Computed band gap, mean nearest-neighbour distance and density of selected crystals of space group I-4

This file covers 11 crystals of space group I-4. Their band gap, mean nearest-neighbour distance and density are results of calculations with PBE in VASP, not measured values.

```json
[
  {"crystal": "GaInCu2Se4", "band gap (eV)": 0.000, "mean nearest-neighbour distance (Å)": 2.4692, "density (g/cm³)": 5.41},
  {"crystal": "AlGaHg2S4", "band gap (eV)": 0.000, "mean nearest-neighbour distance (Å)": 2.4400, "density (g/cm³)": 5.20},
  {"crystal": "ZnCd2HgTe4", "band gap (eV)": 0.277, "mean nearest-neighbour distance (Å)": 2.7560, "density (g/cm³)": 6.01},
  {"crystal": "BaSrAu4O8", "band gap (eV)": 1.441, "mean nearest-neighbour distance (Å)": 2.1248, "density (g/cm³)": 8.87},
  {"crystal": "GaPSe4", "band gap (eV)": 1.480, "mean nearest-neighbour distance (Å)": 2.2773, "density (g/cm³)": 4.13},
  {"crystal": "Al2CuAgS4", "band gap (eV)": 1.594, "mean nearest-neighbour distance (Å)": 2.3194, "density (g/cm³)": 3.64},
  {"crystal": "Si5PbN8", "band gap (eV)": 1.956, "mean nearest-neighbour distance (Å)": 1.7691, "density (g/cm³)": 5.00},
  {"crystal": "VBi2SbO8", "band gap (eV)": 2.342, "mean nearest-neighbour distance (Å)": 1.9315, "density (g/cm³)": 7.28},
  {"crystal": "BaCaWPbO6", "band gap (eV)": 2.706, "mean nearest-neighbour distance (Å)": 2.1338, "density (g/cm³)": 7.43},
  {"crystal": "WMoPb2O8", "band gap (eV)": 2.980, "mean nearest-neighbour distance (Å)": 1.9408, "density (g/cm³)": 7.29},
  {"crystal": "LuTaSi2O8", "band gap (eV)": 3.400, "mean nearest-neighbour distance (Å)": 1.7449, "density (g/cm³)": 7.52}
]
```

In general, a larger mean nearest-neighbour distance is accompanied by a smaller band gap, with some exceptions. Al2CuAgS4 and BaSrAu4O8 run against the tendency: with a mean nearest-neighbour distance of 2.3194 Å against 2.1248 Å, Al2CuAgS4 has the larger mean nearest-neighbour distance, whereas its band gap, 1.594 eV against 1.441 eV, is larger.

A further exception concerns BaCaWPbO6 and Si5PbN8. BaCaWPbO6 has the larger mean nearest-neighbour distance (2.1338 Å against 1.7691 Å), yet its band gap is larger (2.706 eV against 1.956 eV). Although their mean nearest-neighbour distance is almost equal, 1.7691 Å for Si5PbN8 and 1.7449 Å for LuTaSi2O8, the band gap differs markedly: 1.956 eV against 3.400 eV. The mean nearest-neighbour distance ranges from 1.7449 Å for LuTaSi2O8 to 2.7560 Å for ZnCd2HgTe4.

PBE usually gives volumes slightly larger than measured, and so densities slightly too low. Whether all of these crystals can be made is beyond what such calculations show, and some of them exist only on paper.